Using VASP and r2SCAN, we calculated the ionisation energy, electron affinity and mean nearest-neighbour distance of 11 films that contain nitrogen, and the table that follows lists them for each crystal.

```
crystal	crystal structure	film	ionisation energy (eV)	electron affinity (eV)	mean nearest-neighbour distance (Å)
Ti2N2O(010)	Cc	10.2 Å	6.504	4.572	1.882
AlB2N3(010)	Cc	8.0 Å	5.461	2.489	1.505
Sc5GaN6(010)	C2/m	14.1 Å	3.551	2.640	2.140
ZnGeN2(11-20)	R3m	4.8 Å	5.766	4.983	1.824
NaNO2(100)	Imm2	5.3 Å	5.571	2.953	1.543
AlBSbN(11-20)	P3m1	5.1 Å	4.621	4.329	1.760
SrZn2N2(11-20)	P-3m1	7.1 Å	3.443	2.809	2.136
Al4PN3(11-20)	P3m1	8.2 Å	4.607	3.188	1.901
Sn3N4(0001)	P6_3/m	5.2 Å	5.816	5.640	2.005
GaAlN2(001)	–	8 Å, Ga at the surface	4.248	3.027	2.017
ScGaN2(11-20)	P3m1	8.4 Å	4.470	2.304	1.949
```

As a rule, though not without exceptions, the crystals whose electron affinity is larger are also those whose ionisation energy is higher. Contrary to this tendency, GaAlN2(001) has a larger electron affinity than AlB2N3(010) (3.027 eV against 2.489 eV), while its ionisation energy is lower (4.248 eV against 5.461 eV). A mean ionisation energy of 4.090 eV is found for the 3 crystals that contain gallium, against 5.224 eV for all the others.